**Calculated density, phonon-limited hole mobility at 300 K, minimum direct gap and lattice parameter a of crystals with the half-Heusler structure that contain arsenic**

Below are density, phonon-limited hole mobility at 300 K, minimum direct gap and lattice parameter a for 9 crystals with the half-Heusler structure that contain arsenic, as obtained from calculations with r2SCAN in VASP. The mobility also draws on other calculations: HSE06 bands from VASP, and GGA electron–phonon couplings from Quantum ESPRESSO.

\begin{tabular}{lrrrr}
\hline
crystal & density (g/cm³) & hole mobility at 300 K (cm²/(V s)) & minimum direct gap (eV) & a (Å) \\
\hline
LiMgAs & 3.021 & 70.0 & 2.41 & 6.1572 \\
LiZnAs & 4.746 & 203.8 & 1.23 & 5.9067 \\
ScPdAs & 6.609 & 943.4 & 0.86 & 6.1040 \\
ZrRhAs & 7.971 & 227.5 & 1.66 & 6.0750 \\
NbRuAs & 8.536 & 140.5 & 1.92 & 5.9366 \\
TiIrAs & 10.161 & 160.3 & 1.12 & 5.9051 \\
ZrIrAs & 10.354 & 330.8 & 0.65 & 6.1260 \\
HfRhAs & 10.760 & 227.8 & 0.69 & 6.0364 \\
TaRuAs & 11.312 & 153.0 & 1.29 & 5.9400 \\
\hline
\end{tabular}

The minimum direct gap ranges from 0.65 eV for ZrIrAs to 2.41 eV for LiMgAs. The data show a tendency for minimum direct gap to decrease as phonon-limited hole mobility at 300 K increases: entries with a higher phonon-limited hole mobility at 300 K mostly have a smaller minimum direct gap.

ZrRhAs and TiIrAs do not follow this tendency. ZrRhAs has the higher phonon-limited hole mobility at 300 K (227.5 cm²/(V s) against 160.3 cm²/(V s)), but its minimum direct gap is larger (1.66 eV against 1.12 eV). ZrRhAs and HfRhAs are nearly matched in phonon-limited hole mobility at 300 K, at 227.5 cm²/(V s) and 227.8 cm²/(V s). Their minimum direct gap values, 1.66 eV and 0.69 eV, are not.